Computed density of states near the Fermi level and maximum shift of a host atom of point defects in crystals that contain lead

This table lists the density of states near the Fermi level and maximum shift of a host atom of 11 point defects in crystals that contain lead. All values were calculated with r2SCAN in VASP.

| crystal | crystal structure | defect | DOS within 0.4 eV of the Fermi level (states/eV per atom) | max. shift of a host atom (Å) |
|---|---|---|---|---|
| NbPbO3 | cubic perovskite | Nb vacancy, cell of 39 atoms | 0.3 | 0.33 |
| ZnPd6Pb | P4/mmm | Pd vacancy (site 2 of 2), cell of 31 atoms | 0.7 | 0.11 |
| Mg4PbAs2P2 | P4/mmm | Pb interstitial, cell of 37 atoms | 0.4 | 0.27 |
| Ge2PbC3 | P3m1 | O interstitial, cell of 25 atoms | 0.1 | 0.40 |
| Ag5Pb2O6 | P-31m | Ag vacancy (3-fold site), cell of 25 atoms | 0.1 | 0.08 |
| Lu2Pd2Pb | P4/mbm | Lu vacancy, cell of 29 atoms | 0.5 | 0.14 |
| Rh3Pb2Se2 | R-3m | Rh-on-Pb antisite (8-fold site), cell of 28 atoms | 0.6 | 0.18 |
| Na2CdPb | F-43m | Pb-on-Cd antisite, cell of 32 atoms | 0.2 | 0.13 |
| CdSnPbTe3 | P3m1 | Pb interstitial, cell of 25 atoms | 0.2 | 2.94 |
| Mg2Pb | CdI2 type | Mg interstitial, cell of 28 atoms | 0.4 | 3.39 |
| Li3Pb | Fm-3m | Li vacancy (next to 4 Li and 4 Pb), cell of 31 atoms | 0.3 | 0.21 |

Knowing the maximum shift of a host atom of a crystal in this table does not tell you much about its density of states near the Fermi level.